For 6 films that contain magnesium, the table gives the electron affinity, minimum direct gap and ionisation energy as calculated with optB86b-vdW in VASP 6.6.1. The crystal structures had been relaxed beforehand with PBEsol.

```
crystal,crystal structure,film,electron affinity (eV),minimum direct gap (eV),ionisation energy (eV)
MgO(001),–,"10 Å, Mg at the surface",1.9,3.49,5.4
Mg2SeS(010),Pmmn,10.6 Å,3.1,2.47,5.2
Mg3Ge2O5(001),–,"10 Å, Ge at the surface",3.4,2.62,5.2
Mg2SnS3(010),Immm,8.2 Å,3.5,1.20,4.5
MgZnO2(11-20),P3m1,8.2 Å,3.7,2.16,5.9
MgCd2S3(11-20),P3m1,8.2 Å,4.2,2.11,6.3
```

The electron affinity and the minimum direct gap tend to move in opposite directions across the table. A counterexample is Mg3Ge2O5(001), whose electron affinity of 3.4 eV is larger than the 3.1 eV of Mg2SeS(010), while its minimum direct gap, 2.62 eV, is larger than the 2.47 eV found for Mg2SeS(010).